The table below lists the volume per atom, maximum zone-centre phonon frequency without LO shift, lattice thermal conductivity at 300 K and density of 6 crystals of space group Pmn2_1, and every value in it was calculated with PBEsol in VASP 6.6.1.

| crystal | volume per atom (Å³) | max. phonon at Γ, no LO shift (cm⁻¹) | lattice thermal conductivity at 300 K (W/(m K)) | density (g/cm³) |
|---|---|---|---|---|
| B2PN | 8.55 | 996.3 | 77.6 | 3.23 |
| InAlN2 | 12.73 | 720.5 | 61.6 | 5.54 |
| Al2PN | 14.57 | 620.8 | 28.4 | 2.82 |
| AlInP2 | 22.74 | 425.2 | 26.3 | 3.72 |
| Ga2SbAs | 25.52 | 254.2 | 17.3 | 5.47 |
| InAlSb2 | 31.78 | 304.4 | 9.2 | 5.03 |

If we sort the table by lattice thermal conductivity at 300 K, B2PN comes out on top with 77.6 W/(m K), and InAlSb2 sits at the bottom with 9.2 W/(m K). The order of the crystals by lattice thermal conductivity at 300 K is exactly the order by volume per atom turned around, from the first entry to the last. Averaged over the 3 crystals that contain nitrogen, the lattice thermal conductivity at 300 K is 55.9 W/(m K). For all the other crystals, the average is 17.6 W/(m K).